This table gives calculated values of maximum gap near the Fermi level, change in volume per atom, substitution energy and distance to the site's neighbours for 7 tin-doped crystals that contain oxygen. The calculations were done with PBEsol in the unnamed code.

\begin{tabular}{lrrrrrr}
\hline
crystal & crystal structure & defect & max. gap near the Fermi level (eV) & change in volume (\%) & substitution energy (eV) & mean distance to neighbours (Å) \\
\hline
Cu2O & Pn-3m & Sn-doped, cell of 24 atoms & 0.44 & 3.945 & 0.37 & 2.267 \\
MgZnO2 & Cm & Sn-doped, cell of 24 atoms & 0.95 & 3.988 & 1.66 & 2.227 \\
LiNbO3 & R3c & Sn-doped, cell of 40 atoms & 1.59 & 4.720 & 4.23 & 2.410 \\
B3BiO6 & C2 & Sn-doped, cell of 40 atoms & 1.98 & 4.995 & 4.52 & 2.022 \\
MgTa2O6 & P4\_2/mnm & Sn-doped, cell of 36 atoms & 3.14 & 0.865 & 6.31 & 2.058 \\
Sc2O3 & C2/m & Sn-doped, cell of 30 atoms & 3.26 & 1.336 & 6.69 & 2.119 \\
LaAlO3 & R-3c & Sn-doped, cell of 40 atoms & 4.06 & 3.125 & 7.20 & 2.009 \\
\hline
\end{tabular}

Sorting the table by substitution energy puts the crystals in precisely the same order as sorting it by maximum gap near the Fermi level. The largest maximum gap near the Fermi level in this table is that of Sn-doped LaAlO3, 4.06 eV, while the smallest is that of Sn-doped Cu2O, 0.44 eV.

Here the defects carry no charge, and atoms are taken from or given to the pure elements.